The table lists the band gap and effective electron mass of 6 crystals that contain hafnium, calculated with PBEsol in CP2K.

```
crystal    structure  band gap (eV)  electron mass (mₑ)
ZrHf3O8         P2/m            3.7                0.90
HfC              R3m            0.5                0.40
ZrHf2TiO8         Cm            2.9                0.99
Hf2GeN4       P2_1/m            1.5                0.41
Zr3HfO8         Amm2            4.1                0.79
ZrHfSi2O8         Pm            4.6                1.50
```

The effective electron mass and the band gap broadly move together: crystals with a larger effective electron mass generally have a larger band gap. ZrHf2TiO8 and Zr3HfO8 run against this: ZrHf2TiO8 has the larger effective electron mass (0.99 mₑ against 0.79 mₑ), yet its band gap is smaller, 2.9 eV against 4.1 eV. The band gap of ZrHfSi2O8 is the largest in the table, at 4.6 eV, and that of HfC the smallest, at 0.5 eV.